### Crystals of space group Imm2 compared by density and volume per atom

For 8 crystals of space group Imm2, the density and volume per atom were computed with PBEsol, using VASP 6.6.1. The results are given in the table. The mean atomic mass is included for reference. It is fixed by the formula, not computed.

```
crystal,density (g/cm³),mean atomic mass (u),volume per atom (Å³)
Na2LiLu3Rh3Sb3,9.6,104,18.09
BeCd2Te3,5.8,103,29.62
Ta2W2CN3,15.6,98,10.44
Ge3Pb5O8,8.1,86,17.75
HfTiMoN3,9.9,61,10.22
NbRhIr2O8,9.0,59,10.85
HfTi2Nb2C2N3,8.3,53,10.48
HfTi4CN4,7.4,44,9.89
```

BeCd2Te3 has the largest volume per atom in the table (29.62 Å³), and HfTi4CN4 the smallest (9.89 Å³). The mean atomic mass and the volume per atom tend to go together in this table: a higher mean atomic mass usually comes with a larger volume per atom.

Ta2W2CN3 and NbRhIr2O8 go against this trend. Ta2W2CN3 has the higher mean atomic mass of the two (98 u against 59 u), yet its volume per atom (10.44 Å³) is smaller than that of NbRhIr2O8 (10.85 Å³). Compare Na2LiLu3Rh3Sb3 and BeCd2Te3. Their mean atomic masses are almost equal, 104 u and 103 u, while the volume per atom is 18.09 Å³ for Na2LiLu3Rh3Sb3 and 29.62 Å³ for BeCd2Te3.